Table of density and mean nearest-neighbour distance for crystals of three elements

Here are 8 crystals of three elements with their density and mean nearest-neighbour distance. The values come from rigid-ion Morse calculations run in LAMMPS.

```
crystal	density (g/cm³)	mean nearest-neighbour distance (Å)
Mg3ZnO4 (Amm2)	3.36	1.9616
MgZn2O3 (Ama2)	3.86	1.9697
MgZnO2 (Ama2)	4.08	1.9531
Ti3SiO8 (P2/m)	4.18	1.8943
CaZn6O7 (Imm2)	5.22	1.9823
SrGeO3 (R32)	5.50	2.0196
Ba3SiO5 (I4/mcm)	5.65	2.0955
Zr3TiO8 (Pm-3m)	5.76	2.1782
```

Zr3TiO8 has the largest mean nearest-neighbour distance in the table at 2.1782 Å, and Ti3SiO8 the smallest at 1.8943 Å. There is a rough trend. A higher density usually comes with a larger mean nearest-neighbour distance. This does not hold for Ti3SiO8 and Mg3ZnO4, though: the density of Ti3SiO8 is higher (4.18 g/cm³ compared with 3.36 g/cm³), yet its mean nearest-neighbour distance is smaller than that of Mg3ZnO4 (1.8943 Å compared with 1.9616 Å).